Table of density, mean nearest-neighbour distance and effective hole mass for crystals of space group I-4m2

The data set covers 15 crystals of space group I-4m2. For each of them the table gives the density, mean nearest-neighbour distance and effective hole mass, calculated with PBEsol in GPAW.

```
crystal	density (g/cm³)	mean nearest-neighbour distance (Å)	hole mass (mₑ)
YTaSi2O8	5.688	1.7276	2.39
LaTaSi2O8	5.892	1.7511	1.23
YTaGe2O8	6.299	1.8323	2.55
HfSiO4	6.574	1.8370	5.21
LuTaO4	8.192	2.0063	2.53
KScF4	2.736	2.0407	3.76
Al2InP2N	3.832	2.2033	0.19
MgZn2SeS2	3.867	2.3736	0.41
TiSnS4	3.455	2.4242	1.16
Al2InAs2P	4.092	2.4575	0.20
ZnCd2Se3	5.609	2.5418	0.16
Mg3TeSe2	3.496	2.6160	0.75
Mg3Te2S	3.410	2.6317	0.46
KNaHCl	1.772	2.6492	4.57
RbMg2AsSe	3.010	2.6707	0.96
```

- I see a tendency for crystals with a higher density to have a smaller mean nearest-neighbour distance, with some exceptions.
- ZnCd2Se3 has a higher density than KScF4 (5.609 g/cm³ against 2.736 g/cm³), yet its mean nearest-neighbour distance is larger (2.5418 Å against 2.0407 Å).
- Although YTaSi2O8 (5.688 g/cm³) and ZnCd2Se3 (5.609 g/cm³) are close in density, their mean nearest-neighbour distance differs clearly, with 1.7276 Å for YTaSi2O8 against 2.5418 Å for ZnCd2Se3.